Birefringence, electronic permittivity and effective electron mass of crystals of space group I4/m, calculated values

Using PBEsol in VASP 6.6.1, we calculated the birefringence, electronic permittivity and effective electron mass of 13 crystals of space group I4/m, which the table below summarizes. Calculations of this kind do not show whether all of these crystals can be made, and some exist only on paper.

| crystal | birefringence, extraordinary less ordinary index | electronic relative permittivity | electron mass (mₑ) |
|---|---|---|---|
| Mg2HfTiO6 | 0.00 | 5.3 | 0.35 |
| Mg2ZrTiO6 | 0.00 | 5.5 | 0.35 |
| Sr2HfSnO6 | 0.03 | 4.3 | 0.38 |
| Ba2HfPbO6 | 0.02 | 5.2 | 0.39 |
| Ba2NbBiO6 | 0.01 | 6.0 | 0.56 |
| Sr2TaInO6 | 0.03 | 4.5 | 0.58 |
| Sr2TiSnO6 | 0.02 | 5.0 | 0.62 |
| Sr2ZrHfO6 | 0.04 | 4.6 | 0.66 |
| La2ScAlO6 | 0.10 | 5.0 | 0.67 |
| Ca2TiSnO6 | 0.03 | 5.0 | 0.71 |
| Sr2ZrTiO6 | 0.02 | 5.4 | 0.75 |
| Sr2CaMoO6 | 0.01 | 4.8 | 0.95 |
| Sr2ZnMoO6 | 0.00 | 5.3 | 1.69 |

Ordering the crystals by effective electron mass does not produce a recognizable trend in the birefringence.